**Minimum optical phonon frequency, mean nearest-neighbour distance and maximum zone-centre phonon frequency without LO shift for crystals with the cubic Laves structure, as calculated**

Here we collect 16 crystals with the cubic Laves structure together with their minimum optical phonon frequency, mean nearest-neighbour distance and maximum zone-centre phonon frequency without LO shift. Every value was calculated with SevenNet-l3i5, using SevenNet 0.13.0.

| crystal | min. optical phonon at Γ (cm⁻¹) | mean nearest-neighbour distance (Å) | max. phonon at Γ, no LO shift (cm⁻¹) |
|---|---|---|---|
| HfMo2 | 103.00 | 2.8361 | 235.0 |
| ScAl2 | 151.21 | 2.8356 | 428.8 |
| NaAg2 | 48.56 | 3.0137 | 183.0 |
| HfFe2 | 118.54 | 2.6127 | 354.7 |
| NaCd2 | 40.66 | 3.1812 | 169.3 |
| NaPt2 | 62.15 | 2.8382 | 226.0 |
| ScAu2 | -59.40 | 2.9124 | 207.7 |
| HfZn2 | 85.94 | 2.7509 | 252.6 |
| Li2Lu | 80.17 | 3.0294 | 511.1 |
| MgCu2 | 84.95 | 2.6271 | 316.6 |
| ScCo2 | 110.86 | 2.5732 | 256.9 |
| NbZn2 | 98.26 | 2.6683 | 340.4 |
| ScFe2 | 155.42 | 2.6061 | 341.3 |
| CaPd2 | 60.35 | 2.8991 | 234.9 |
| Li2La | 32.26 | 3.2047 | 378.3 |
| NaAu2 | 41.31 | 2.9769 | 185.5 |

The mean nearest-neighbour distance ranges from 2.5732 Å for ScCo2 up to 3.2047 Å for Li2La. The mean nearest-neighbour distance and the minimum optical phonon frequency tend to move in opposite directions: crystals with a larger mean nearest-neighbour distance usually have a lower minimum optical phonon frequency. One exception: HfMo2 has a larger mean nearest-neighbour distance than MgCu2 (2.8361 Å against 2.6271 Å), while its minimum optical phonon frequency is higher (103.00 cm⁻¹ against 84.95 cm⁻¹). Although ScAu2 and CaPd2 are nearly equal in mean nearest-neighbour distance, at 2.9124 Å and 2.8991 Å, they differ clearly in minimum optical phonon frequency, at -59.40 cm⁻¹ and 60.35 cm⁻¹. Newcomers sometimes take the negative values in a phonon table at face value. They are imaginary frequencies, and they tell us that the structure cannot be stable in this form.